For 9 crystals of space group R3, the volume per atom and degree of spin polarisation near the Fermi level given below were obtained from PBE calculations performed with the unnamed code.

```
crystal     volume per atom (Å³)  degree of spin polarisation (%)
VAl2BiO6                    10.6                            100.0
TiAl2BiO6                   10.6                             99.9
FeCo3Si3Ge                  11.3                             62.0
Fe2RuSbO6                   11.5                             58.3
Co3RuSi4                    11.6                             50.7
TiFe2BiO6                   11.8                             23.6
Co3RuSi3Ge                  11.9                             54.9
TiRu2BiO6                   12.0                             72.0
Mn4SiGe3                    13.0                              2.4
```

As a rule, though not without exceptions, crystals whose degree of spin polarisation near the Fermi level is higher have a smaller volume per atom. One departure from the trend involves TiRu2BiO6 and Co3RuSi4: TiRu2BiO6 has the higher degree of spin polarisation near the Fermi level of the two (72.0 % versus 50.7 %) but the larger volume per atom (12.0 Å³ versus 11.6 Å³). Averaged over the 3 crystals that contain germanium, the volume per atom is 12.1 Å³, and over the others 11.3 Å³.

These results do not imply that all of the crystals can be prepared. Calculations of this kind are silent on that question, and some of the structures are hypothetical.